## Crystals of three elements, calculated density and volume per atom

The table lists the density and volume per atom of 18 crystals of three elements, calculated with SevenNet-0+D3(BJ) in SevenNet.

```
crystal    structure  density (g/cm³)  volume per atom (Å³)
Mg2SiO4         Pnma             3.21                10.393
Li2Nb4O11       C2/m             4.08                13.442
KSbO3            R-3             4.46                15.556
GaAlAs2          R3m             4.48                22.824
CaIn2P2     P6_3/mmc             4.51                24.439
Cs2TeI6        Fm-3m             4.84                44.021
Sn3Se2S4        C2/m             5.01                23.650
SrTiO3          Amm2             5.06                12.031
ZrHfS4         P-3m1             5.10                21.610
SiGeO4          Cmmm             5.23                 8.720
GaIn3Se4          Cm             5.31                28.554
SrTeO3        P2_1/m             5.35                16.349
Ga2CoO4       spinel             5.85                10.644
Ga4BiSb3       P-4m2             6.00                29.539
ZnSn7O8           Cm             6.31                16.850
ScInN2          R-3m             6.59                11.826
HfTiO4            Pc             7.42                10.829
LuAlO3        I4/mcm             8.49                 9.782
```

The highest and lowest values of the density are those of LuAlO3 (8.49 g/cm³) and Mg2SiO4 (3.21 g/cm³). In this table the volume per atom and the density show no clear relation. Mean atomic mass in u, divided by volume per atom in Å³ and multiplied by 1.6605, gives the density in g/cm³.